### Computed density of states near the Fermi level and work function for films that contain tungsten

Here we look at 11 films that contain tungsten. For each one, the density of states near the Fermi level and work function were computed with r2SCAN+SOC, using the unnamed code, and the results are collected in the table. The structures used here were relaxed beforehand with r2SCAN, another method.

| crystal | crystal structure | film | DOS within 0.2 eV of the Fermi level (states/eV per atom) | work function (eV) |
|---|---|---|---|---|
| W2MoSi4Ge2(100) | Fmm2 | 4.6 Å | 0.532 | 4.71 |
| Ta3WMo2(101) | P4/mmm | 9.1 Å | 0.796 | 3.82 |
| WMo8(100) | I4/mmm | 9.4 Å | 0.934 | 3.76 |
| Ta4WMo5(110) | P4/mmm | 4.5 Å | 1.196 | 4.58 |
| V4W3(101) | I4/mmm | 9.1 Å | 0.995 | 3.99 |
| ThWB4(010) | Cmmm | 9.6 Å | 0.341 | 3.14 |
| Ti5Ru4W(110) | P4/mmm | 8.6 Å | 0.819 | 4.63 |
| Ta5RuW4(110) | P4/mmm | 4.5 Å | 1.223 | 4.64 |
| WMo(100) | C2/m | 8.9 Å | 0.729 | 4.74 |
| WP2(110) | C2/m | 8.7 Å | 0.438 | 4.98 |
| V3Al2WC2(11-20) | P3m1 | 5.8 Å | 0.661 | 3.98 |

The work function and the density of states near the Fermi level do not follow each other in any clear way across these crystals. Compare W2MoSi4Ge2(100) and Ta5RuW4(110). Their work function is almost identical (4.71 eV and 4.64 eV), while their density of states near the Fermi level differs clearly (0.532 states/eV per atom and 1.223 states/eV per atom).